**Calculated density and volume per atom of elemental crystals**

The table below lists the density and volume per atom of 15 elemental crystals, as calculated with PBE in the unnamed plane-wave code.

| crystal | structure | density (g/cm³) | volume per atom (Å³) |
|---|---|---|---|
| Na | I4_1/amd | 0.99 | 38.5 |
| Cu | C2/m | 8.79 | 12.0 |
| Tl | P6/mmm | 10.30 | 33.0 |
| Hf | P3_121 | 13.26 | 22.4 |
| Re | R-3c | 19.87 | 15.6 |
| Ge | Pccn | 5.39 | 22.4 |
| S | P6_3/mmc | 2.34 | 22.7 |
| Sr | C2/c | 2.66 | 54.7 |
| N | Imma | 2.54 | 9.2 |
| Ga | Cmcm | 6.05 | 19.1 |
| V | P-3m1 | 6.11 | 13.8 |
| Sn | P6/mmm | 7.08 | 27.9 |
| Ag | I4/mmm | 10.05 | 17.8 |
| Zr | hcp | 6.47 | 23.4 |
| P | P6_522 | 3.08 | 16.7 |

- With 19.87 g/cm³, Re shows the highest density of the set, while Na, with 0.99 g/cm³, shows the lowest.
- Within this table, the volume per atom and the density show no clear relation to each other.
- The density equals the mean atomic mass divided by the volume per atom. With the mass in u and the volume in Å³, multiplying by 1.6605 gives the density in g/cm³.
- Hf and S have nearly the same volume per atom, 22.4 Å³ and 22.7 Å³, yet differ clearly in density, with 13.26 g/cm³ against 2.34 g/cm³.